## The work function, surface energy and mean nearest-neighbour distance of films that contain zirconium

Using the unnamed code at the r2SCAN level, we have calculated the work function, surface energy and mean nearest-neighbour distance of 20 films that contain zirconium, and the table below sets them side by side.

| crystal | crystal structure | film | work function (eV) | surface energy (J/m²) | mean nearest-neighbour distance (Å) |
|---|---|---|---|---|---|
| ZrCoBC(100) | P4/nmm | 5.0 Å | 4.31 | 3.11 | 1.81 |
| ZrB2(10-11) | P6/mmm | 12.9 Å | 4.10 | 2.94 | 2.03 |
| ZrHf3O8(100) | Cmmm | 3.4 Å | 5.90 | 2.26 | 2.04 |
| ZrTi2N3(010) | Immm | 8.8 Å | 2.45 | 1.50 | 2.09 |
| ZrTiNbN3(010) | Imm2 | 6.6 Å | 2.49 | 1.49 | 2.12 |
| ZrTi2O(100) | Cmmm | 11.7 Å | 3.93 | 1.95 | 2.14 |
| ZrTa3C4(010) | P2_1/m | 8.0 Å | 3.64 | 3.48 | 2.14 |
| ZrHfN2(110) | P4/mmm | 11.3 Å | 2.19 | 1.62 | 2.24 |
| ZrHfC2(11-20) | P-6m2 | 10.0 Å | 3.53 | 3.48 | 2.25 |
| Zr2AsN(110) | P4/mmm | 5.0 Å | 3.76 | 0.02 | 2.30 |
| Zr2AlC(11-20) | P6_3/mmc | 4.9 Å | 3.43 | 2.14 | 2.32 |
| Zr2SiC(010) | Pmc2_1 | 5.0 Å | 4.07 | 2.13 | 2.33 |
| Zr2Ni(101) | I4/mcm | 4.0 Å | 3.55 | 1.81 | 2.49 |
| Zr2Fe(101) | I4/mcm | 8.3 Å | 3.72 | 1.93 | 2.52 |
| ZrSi2(001) | Cmcm | 9.2 Å | 4.37 | 1.58 | 2.53 |
| Zr2Al(101) | I4/mcm | 8.5 Å | 3.61 | 1.77 | 2.81 |
| ZrGeTe(100) | P4/nmm | 9.6 Å | 4.40 | 1.26 | 2.83 |
| Zr2Sb(100) | I4/mmm | 4.1 Å | 3.63 | 1.57 | 2.94 |
| Zr3AlIn2(110) | P4/mmm | 4.4 Å | 3.75 | 1.46 | 2.97 |
| Zr2Ag(001) | I4/mmm | 11.9 Å | 3.74 | 2.49 | 3.00 |

The work function ranges from 2.19 eV for ZrHfN2(110) up to 5.90 eV for ZrHf3O8(100). For these crystals, knowing the surface energy tells us little about the work function, since the two are not clearly related here. Averaging over the 4 crystals that contain nitrogen, we obtain a work function of 2.72 eV, whereas the rest of the table gives 3.98 eV.